# Crystals that contain sulfur: calculated mean nearest-neighbour distance, density and formation energy

For 15 crystals that contain sulfur, the table gives the mean nearest-neighbour distance, density and formation energy as we calculate them with PET-MAD-S 1.6, using UPET 0.3.1. Unlike the other columns, the mean atomic mass follows directly from the formula.

| crystal | structure | mean nearest-neighbour distance (Å) | mean atomic mass (u) | density (g/cm³) | formation energy (eV/atom) |
|---|---|---|---|---|---|
| BaBeS4 | P2_1/c | 2.3117 | 46 | 3.45 | -0.9325 |
| SnPb2S3 | I4/mmm | 2.9356 | 105 | 6.67 | -0.6090 |
| Zr2PtSnS8 | C2/m | 2.4779 | 63 | 4.53 | -1.0988 |
| Y2Nb2SeSN4 | P3m1 | 2.2142 | 53 | 5.76 | -1.6006 |
| In2CuAgS4 | I-4 | 2.3877 | 66 | 4.81 | -0.6228 |
| WPb3S6 | Fm-3m | 2.6332 | 100 | 6.40 | -0.2214 |
| TiS2 | Pca2_1 | 2.3691 | 37 | 3.57 | -1.3217 |
| K2NbAgS4 | Fddd | 2.5883 | 51 | 3.03 | -1.2151 |
| Na4AuBiS4 | C2/m | 2.6691 | 63 | 4.25 | -0.8051 |
| LiAgGeS3 | P2_1 | 2.2852 | 47 | 3.67 | -0.6887 |
| Sn2SeS | P4/nmm | 2.6693 | 87 | 5.29 | -0.4278 |
| Mg4ZnS5 | C2/m | 2.5761 | 32 | 3.08 | -1.5037 |
| Hg8Te4Se3S | C2/m | 2.9028 | 149 | 9.59 | -0.0682 |
| Cs2HgTeS | Pmc2_1 | 2.9171 | 125 | 4.85 | -0.9968 |
| GeSnTeS | P4/mmm | 2.9430 | 88 | 5.50 | -0.0712 |

We see mean nearest-neighbour distance and mean atomic mass move together in most rows: a crystal with a larger mean nearest-neighbour distance usually has a higher mean atomic mass. Mg4ZnS5 and Y2Nb2SeSN4 go against this tendency: Mg4ZnS5 has the larger mean nearest-neighbour distance (2.5761 Å against 2.2142 Å), yet its mean atomic mass is lower, 32 u against 53 u. Y2Nb2SeSN4 gives the smallest mean nearest-neighbour distance we find in this table, 2.2142 Å, while GeSnTeS gives the largest mean nearest-neighbour distance, 2.9430 Å.